**Crystals that contain carbon, elastic constant C13, formation energy, elastic constant C33 and shear modulus**

Calculated values of the elastic constant C13, formation energy, elastic constant C33 and shear modulus follow for 12 crystals that contain carbon. The method is MACE-MPA-0, and the program is MACE 0.3.16. Whether every crystal listed here can be made is not determined by these calculations, and some are known only as calculated structures.

| crystal | C13 (GPa) | formation energy (eV/atom) | C33 (GPa) | shear modulus (GPa) |
|---|---|---|---|---|
| Nb2VCN2 (P-6m2) | 192.08 | -0.6520 | 527 | 104 |
| TaNbC (P-3m1) | 171.59 | -0.5771 | 462 | 105 |
| HfTi6C2N5 (R3m) | 169.95 | -1.5334 | 476 | 175 |
| TiTa2VC4 (P4/mmm) | 137.23 | -0.7064 | 722 | 215 |
| Co6PtRuC2 (P4/mmm) | 136.31 | 0.1591 | 431 | 107 |
| AlGaMo4C2 (P-6m2) | 133.94 | -0.1778 | 292 | 89 |
| TiCrC2 (P4/mmm) | 131.81 | -0.4027 | 488 | 156 |
| Ti6AlGaC2 (P4/mmm) | 96.21 | -0.6358 | 284 | 89 |
| Nb4AlCdC2 (P-6m2) | 85.98 | -0.4569 | 230 | 72 |
| Si4SnC5 (R3m) | 78.91 | 0.0221 | 434 | 125 |
| Si5Ge5C2 (P3m1) | 62.22 | 0.3077 | 175 | 33 |
| CaC2 (I4/mmm) | 19.72 | -0.0779 | 220 | 22 |

The formation energy tends to fall as the elastic constant C13 rises. Compare Co6PtRuC2 with Nb4AlCdC2: the elastic constant C13 is 136.31 GPa and 85.98 GPa, so Co6PtRuC2 has the higher elastic constant C13. The formation energy of Co6PtRuC2 (0.1591 eV/atom) is nevertheless higher than that of Nb4AlCdC2 (-0.4569 eV/atom). The formation energy ranges from -1.5334 eV/atom for HfTi6C2N5 to 0.3077 eV/atom for Si5Ge5C2. With elastic constant C13 values of 137.23 GPa and 136.31 GPa, TiTa2VC4 and Co6PtRuC2 are nearly alike in this respect, yet their formation energy is -0.7064 eV/atom and 0.1591 eV/atom, respectively. For the 4 crystals that contain titanium, the formation energy averages -0.8196 eV/atom, compared with -0.1816 eV/atom for all others.